The table lists 8 crystals of space group R3 with their Poisson's ratio, Debye temperature, bulk modulus and formation energy. Every value comes from my PET-MAD-S 1.6 calculations in UPET.

```
crystal     Poisson's ratio  elastic Debye temperature (K)  bulk modulus (GPa)  formation energy (eV/atom)
ZrCdAu6Se6             0.29                          148.5                  31                      −0.335
Ge3Sn3N8               0.30                          465.2                 150                       0.106
Ag3SBr                 0.39                          140.2                  38                      −0.290
AlGaIn2S6              0.35                          316.0                  84                      −0.831
Ru4GeSn3               0.31                          319.2                 140                      −0.051
Si12GeC3               0.25                          636.7                 115                       0.402
Ga3Pd4Si               0.34                          310.6                 139                      −0.629
K6NbPSe8               0.37                          130.3                  17                      −1.186
```

The spread in formation energy is set by Si12GeC3, at 0.402 eV/atom, and K6NbPSe8, at −1.186 eV/atom. Where the formation energy is higher, the Debye temperature is mostly higher as well. One case that goes against this is Ag3SBr and AlGaIn2S6: Ag3SBr has the higher formation energy of the two (−0.290 eV/atom against −0.831 eV/atom), yet its Debye temperature of 140.2 K is lower than the 316.0 K of AlGaIn2S6.